Ionisation energy, electron affinity and minimum direct gap for a set of films that contain oxygen

For 14 films that contain oxygen, the ionisation energy, electron affinity and minimum direct gap were calculated with PBE0@PBE in GPAW 26.7.0, and the results are collected in the table. Structural relaxation was done beforehand with r2SCAN, a different method from that of the calculations themselves.

```json
[
  {"crystal": "La2SO2(10-11)", "crystal structure": "P-3m1", "film": "9.3 Å", "ionisation energy (eV)": 5.86, "electron affinity (eV)": 0.855, "minimum direct gap (eV)": 5.3},
  {"crystal": "RbBrO3(11-20)", "crystal structure": "R3m", "film": "12.3 Å", "ionisation energy (eV)": 8.05, "electron affinity (eV)": 1.605, "minimum direct gap (eV)": 6.4},
  {"crystal": "In2O3(010)", "crystal structure": "Pbcn", "film": "5.5 Å", "ionisation energy (eV)": 7.95, "electron affinity (eV)": 5.238, "minimum direct gap (eV)": 2.7},
  {"crystal": "YNbO4(001)", "crystal structure": "P2/c", "film": "10.5 Å", "ionisation energy (eV)": 8.76, "electron affinity (eV)": 2.479, "minimum direct gap (eV)": 6.3},
  {"crystal": "TaNO(001)", "crystal structure": "C2/m", "film": "12.8 Å", "ionisation energy (eV)": 7.21, "electron affinity (eV)": 3.536, "minimum direct gap (eV)": 3.8},
  {"crystal": "MgO(110)", "crystal structure": "rock salt", "film": "14.9 Å", "ionisation energy (eV)": 6.38, "electron affinity (eV)": 1.876, "minimum direct gap (eV)": 4.5},
  {"crystal": "HfSnO4(001)", "crystal structure": "P2_1/c", "film": "10.7 Å", "ionisation energy (eV)": 8.36, "electron affinity (eV)": 3.454, "minimum direct gap (eV)": 4.9},
  {"crystal": "K2HBrO(100)", "crystal structure": "P2_1/m", "film": "6.3 Å", "ionisation energy (eV)": 6.20, "electron affinity (eV)": 0.652, "minimum direct gap (eV)": 5.5},
  {"crystal": "GeO2(0001)", "crystal structure": "P3_221", "film": "5.7 Å", "ionisation energy (eV)": 9.86, "electron affinity (eV)": 5.130, "minimum direct gap (eV)": 4.8},
  {"crystal": "LaTaO4(010)", "crystal structure": "P2/c", "film": "5.7 Å", "ionisation energy (eV)": 8.33, "electron affinity (eV)": 1.242, "minimum direct gap (eV)": 7.1},
  {"crystal": "SnSiO4(010)", "crystal structure": "Cmmm", "film": "12.9 Å", "ionisation energy (eV)": 8.98, "electron affinity (eV)": 4.826, "minimum direct gap (eV)": 4.2},
  {"crystal": "HfO2(001)", "crystal structure": "Pbca", "film": "5.1 Å", "ionisation energy (eV)": 8.87, "electron affinity (eV)": 3.162, "minimum direct gap (eV)": 5.8},
  {"crystal": "NaNO2(010)", "crystal structure": "Imm2", "film": "13.6 Å", "ionisation energy (eV)": 7.95, "electron affinity (eV)": 3.319, "minimum direct gap (eV)": 4.7},
  {"crystal": "InHO2(100)", "crystal structure": "Pmn2_1", "film": "5.0 Å", "ionisation energy (eV)": 7.79, "electron affinity (eV)": 3.981, "minimum direct gap (eV)": 3.8}
]
```

Of the crystals in the table, LaTaO4(010) has the largest minimum direct gap at 7.1 eV, and In2O3(010) has the smallest, at 2.7 eV. Crystals with a larger minimum direct gap tend to have a smaller electron affinity. One counterexample is RbBrO3(11-20), whose minimum direct gap of 6.4 eV is larger than that of K2HBrO(100) (5.5 eV), although its electron affinity, 1.605 eV, is larger than the 0.652 eV of K2HBrO(100).